Below you'll find 11 films that contain nickel with their surface energy and work function. These are calculated values. The method was PBE, run in VASP.

| crystal | crystal structure | film | surface energy (J/m²) | work function (eV) |
|---|---|---|---|---|
| BaNi2As2(100) | I4/mmm | 8.3 Å | 0.63 | 3.69 |
| NiSb2(010) | Pnnm | 12.8 Å | 0.75 | 4.49 |
| InNi2Sb(100) | Pmn2_1 | 7.7 Å | 1.02 | 4.45 |
| ZnNi(110) | P4/mmm | 5.8 Å | 1.55 | 4.51 |
| NiH(110) | rock salt | 10.5 Å | 1.57 | 4.47 |
| Al2NiRh(110) | P4/mmm | 8.4 Å | 1.60 | 4.76 |
| NiCu3Pt2(10-10) | P-3m1 | 9.3 Å | 1.68 | 5.05 |
| VNiSi(110) | half-Heusler | 5.8 Å | 1.96 | 4.57 |
| CoNiB2(010) | Pmc2_1 | 11.7 Å | 2.25 | 4.99 |
| Ni4Mo(110) | I4/m | 8.1 Å | 2.47 | 4.55 |
| NbNi3(100) | I4/mmm | 3.6 Å | 2.50 | 4.51 |

Crystals with a larger work function mostly have a higher surface energy as well. It is a tendency, not a strict rule. Against this, NiCu3Pt2(10-10) has a larger work function than NbNi3(100) (5.05 eV against 4.51 eV). Its surface energy, 1.68 J/m², is lower than that of NbNi3(100), 2.50 J/m².